## Crystals that contain silver: Fermi velocity, density, volume per atom and density of states near the Fermi level

The table lists the Fermi velocity, density, volume per atom and density of states near the Fermi level of 12 crystals that contain silver, all calculated with PBE+D3(BJ) in GPAW.

```
crystal  structure  mean Fermi velocity (×10⁵ m/s)  density (g/cm³)  volume per atom (Å³)  DOS within 0.2 eV of the Fermi level (states/eV per atom)
LuAg     CsCl type                             6.3             10.8                21.735                                                      0.541
AgSe3       P4/mmm                            10.8              6.7                21.472                                                      0.433
InAg       WC type                            11.3              9.2                20.131                                                      0.284
Cd2AgAu    Heusler                            14.6             12.0                18.375                                                      0.246
CdAg     CsCl type                            14.6             10.0                18.271                                                      0.251
InAgNF        P3m1                             3.6              5.9                17.897                                                      0.474
Mg2AgAu    Heusler                            12.7              8.5                17.201                                                      0.269
YAgNF         P3m1                             2.5              5.7                16.593                                                      0.305
AlAgNF        P3m1                             3.2              4.5                15.574                                                      0.469
Zn2AgAu    Heusler                            14.3             11.8                15.347                                                      0.236
ZnAg     CsCl type                            14.1              9.4                15.235                                                      0.241
AgF2      fluorite                             1.1              6.1                13.204                                                      2.025
```

In most cases, a higher density of states near the Fermi level went with a lower Fermi velocity. The tendency did not hold for LuAg and YAgNF. LuAg had a density of states near the Fermi level of 0.541 states/eV per atom and a Fermi velocity of 6.3 ×10⁵ m/s, while YAgNF had 0.305 states/eV per atom and 2.5 ×10⁵ m/s, so the higher density of states near the Fermi level came with the higher Fermi velocity. Averaged over the 4 crystals that contain fluorine, the density of states near the Fermi level was 0.818 states/eV per atom. For the rest it was 0.313 states/eV per atom.